The table lists Fermi velocity, longitudinal speed of sound and density of states near the Fermi level for 11 crystals that contain molybdenum, all calculated at the PBEsol level with VASP 6.6.1.

| crystal | structure | mean Fermi velocity (×10⁵ m/s) | longitudinal speed of sound (km/s) | DOS within 0.2 eV of the Fermi level (states/eV per atom) |
|---|---|---|---|---|
| TiMoC2 | P4/mmm | 6.37 | 9.37 | 0.402 |
| TaMoC2 | P4/mmm | 7.01 | 7.23 | 0.450 |
| NbMoC2 | P4/mmm | 6.94 | 8.51 | 0.451 |
| VMoN2 | Imm2 | 4.09 | 9.38 | 0.467 |
| TaMo2 | Fmmm | 7.81 | 5.59 | 0.502 |
| WMoGe | R3m | 3.40 | 4.63 | 0.577 |
| TaMoC2 | Imm2 | 3.36 | 7.17 | 0.587 |
| NbMoN | P3m1 | 5.50 | 6.74 | 0.598 |
| Ti2RuMo | P4/mmm | 5.26 | 6.21 | 0.733 |
| Nb2Mo | Fmmm | 6.22 | 5.60 | 0.843 |
| Ta3Mo | P4/mmm | 5.48 | 4.42 | 1.102 |

The longitudinal speed of sound ranges from 4.42 km/s for Ta3Mo to 9.38 km/s for VMoN2. Broadly, where the longitudinal speed of sound is higher, the density of states near the Fermi level is lower. Not every pair fits. NbMoN has 6.74 km/s for the longitudinal speed of sound and TaMo2 has 5.59 km/s, but the density of states near the Fermi level of NbMoN (0.598 states/eV per atom) is higher than that of TaMo2 (0.502 states/eV per atom). Compare Ti2RuMo with WMoGe as well. The longitudinal speed of sound of Ti2RuMo is higher (6.21 km/s vs 4.63 km/s), while the density of states near the Fermi level of Ti2RuMo is higher (0.733 states/eV per atom vs 0.577 states/eV per atom). The longitudinal speed of sound hardly separates TaMo2 (5.59 km/s) from Nb2Mo (5.60 km/s), yet the density of states near the Fermi level does: 0.502 states/eV per atom against 0.843 states/eV per atom.